Elastic constant C44 and longitudinal speed of sound of crystals with the zinc-blende structure

This table holds calculated elastic constant C44 and longitudinal speed of sound of 11 crystals with the zinc-blende structure. Method: optB86b-vdW, program: VASP.

| crystal | C44 (GPa) | longitudinal speed of sound (km/s) |
|---|---|---|
| InAs | 32.94 | 3.934 |
| CdTe | 17.68 | 3.126 |
| CdSe | 20.15 | 3.507 |
| GaSb | 36.52 | 3.991 |
| GaAs | 51.69 | 4.793 |
| ScN | 68.95 | 7.756 |
| AlP | 61.23 | 7.970 |
| TaC | 84.47 | 5.427 |
| SiC | 239.30 | 12.047 |
| InN | 76.21 | 5.359 |
| GaN | 149.74 | 7.293 |

The highest elastic constant C44 belongs to SiC (239.30 GPa), the lowest to CdTe (17.68 GPa). The elastic constant C44 and the longitudinal speed of sound tend to rise together: a higher elastic constant C44 mostly comes with a higher longitudinal speed of sound. The trend fails for TaC against AlP. Elastic constant C44: 84.47 GPa and 61.23 GPa. Longitudinal speed of sound: 5.427 km/s and 7.970 km/s. So TaC has the higher elastic constant C44, yet its longitudinal speed of sound is lower.